# Computed formation energy and birefringence of crystals that contain germanium

I ran PBE calculations in VASP 6.6.1 for 17 crystals that contain germanium, and the table collects the resulting formation energy and birefringence.

```
crystal       structure  formation energy (eV/atom)  birefringence, extraordinary less ordinary index
CsRbGeF6          F-43m                     -2.7577                                             0.000
Rb2GeF6           Fm-3m                     -2.7532                                             0.000
HfGeO4          P-42_1m                     -2.5035                                             0.123
ZrGeO4            I-4m2                     -2.4398                                             0.021
RbAlGeO4           P6_3                     -2.2717                                            -0.012
LaTaGe2O8         I-4m2                     -2.2571                                             0.135
LiGeBO4             I-4                     -2.1093                                             0.016
SiGeO4          P-42_1m                     -2.0940                                             0.070
GeO2           I4_1/amd                     -1.5587                                             0.010
ZnGeO3              R-3                     -1.5483                                            -0.043
HfPtGe     half-Heusler                     -0.9725                                             0.000
Si3Ge3N8             R3                     -0.4741                                             0.012
Ge2SiN4           I-42d                     -0.3230                                            -0.011
Si5GeC6            P31m                     -0.1592                                             0.064
Si2GeC3          P6_3mc                     -0.0433                                             0.052
GeSiC2           P6_3mc                      0.0707                                             0.073
GeC2N4            Pn-3m                      0.2205                                             0.000
```

The highest birefringence in the table belongs to LaTaGe2O8 (0.135), and the lowest to ZnGeO3 (-0.043). I could not see any consistent connection between the formation energies and the birefringences in this set. The formation energy is almost identical for RbAlGeO4 (-2.2717 eV/atom) and LaTaGe2O8 (-2.2571 eV/atom), while the birefringence is quite different: -0.012 against 0.135.